**Band gap, formation energy, density and mean nearest-neighbour distance of crystals of space group Imm2 that contain phosphorus**

The table lists band gap, formation energy, density and mean nearest-neighbour distance for 15 crystals of space group Imm2 that contain phosphorus, calculated with r2SCAN in the unnamed code.

| crystal | band gap (eV) | formation energy (eV/atom) | density (g/cm³) | mean nearest-neighbour distance (Å) |
|---|---|---|---|---|
| AuSi2P3 | 0.000 | -0.1771 | 5.0 | 2.260 |
| In5Sb2P3 | 0.000 | -0.2876 | 5.2 | 2.608 |
| Ga3Sb2P | 0.510 | -0.2904 | 5.2 | 2.464 |
| Al3Sb2P | 1.172 | -0.3856 | 3.8 | 2.480 |
| AlGa2SbP2 | 1.083 | -0.4002 | 4.2 | 2.432 |
| GaIn2P3 | 1.274 | -0.4101 | 4.6 | 2.429 |
| Ga2InP3 | 1.704 | -0.4603 | 4.4 | 2.388 |
| Ga5As4P | 1.198 | -0.4682 | 5.1 | 2.417 |
| Al2Ga2InP5 | 1.742 | -0.5690 | 3.6 | 2.389 |
| AlGa4P5 | 1.859 | -0.5692 | 3.8 | 2.361 |
| Al5As4P | 1.769 | -0.6538 | 3.5 | 2.425 |
| Al4GaP5 | 1.908 | -0.7025 | 2.7 | 2.369 |
| Al5AsP4 | 1.774 | -0.7222 | 2.6 | 2.379 |
| TaNbAsP | 0.000 | -0.8906 | 9.5 | 2.557 |
| TaNbP2 | 0.000 | -1.0637 | 8.8 | 2.533 |

There is a tendency for the density to be lower in crystals whose band gap is larger. Compare Ga3Sb2P with AuSi2P3. With 0.510 eV, Ga3Sb2P has a larger band gap than AuSi2P3 (0.000 eV), and still its density of 5.2 g/cm³ is higher than that of AuSi2P3, which is 5.0 g/cm³. Of the crystals in the table, 7 contain aluminium. Their mean band gap is 1.615 eV, and that of the others is 0.586 eV.